# Crystals of space group Pm, calculated mean nearest-neighbour distance and density

The table below lists the mean nearest-neighbour distance and density of 19 crystals of space group Pm, calculated with PBE in CP2K 2026.2. The mean atomic mass is listed for reference and follows from the formula, not from any calculation.

| crystal | mean nearest-neighbour distance (Å) | mean atomic mass (u) | density (g/cm³) |
|---|---|---|---|
| AlGaIn3Sb5 | 2.7648 | 105 | 5.100 |
| TaGe | 2.7031 | 127 | 11.621 |
| NiAg2Sn | 2.6866 | 98 | 9.120 |
| CaHfCu7Hg3 | 2.5991 | 105 | 10.116 |
| Al6Ni4CuPt | 2.5129 | 55 | 7.112 |
| ZrHf2NiSi4 | 2.4840 | 77 | 7.710 |
| Si5Ge5Pb2 | 2.4679 | 76 | 5.051 |
| ZrCo2NiGe4 | 2.4340 | 70 | 7.574 |
| TiCoPt2Si4 | 2.4074 | 76 | 8.627 |
| CoNi2AgGe4 | 2.3983 | 72 | 7.975 |
| NiPdPt2Si4 | 2.3965 | 83 | 9.504 |
| Si5Ge3 | 2.3954 | 45 | 3.440 |
| Ni3Pt3SiGe2 | 2.3952 | 104 | 12.385 |
| Ni3PtSi4 | 2.3206 | 60 | 7.704 |
| Co2NiPtSi4 | 2.3072 | 60 | 7.852 |
| MgCd7O8 | 2.1751 | 59 | 5.880 |
| Si6GeC | 2.1613 | 32 | 2.932 |
| ScRh6C2S2 | 2.1147 | 68 | 8.191 |
| Ti2SnPb3O9 | 2.0339 | 65 | 7.323 |

As a rule, the mean nearest-neighbour distance tends to be larger where the mean atomic mass is higher. Compare Ni3Pt3SiGe2 and Al6Ni4CuPt: Ni3Pt3SiGe2 has a higher mean atomic mass, 104 u against 55 u, and still its mean nearest-neighbour distance of 2.3952 Å is smaller than the 2.5129 Å of Al6Ni4CuPt. AlGaIn3Sb5 has the largest mean nearest-neighbour distance in the table, 2.7648 Å, and Ti2SnPb3O9 the smallest, 2.0339 Å.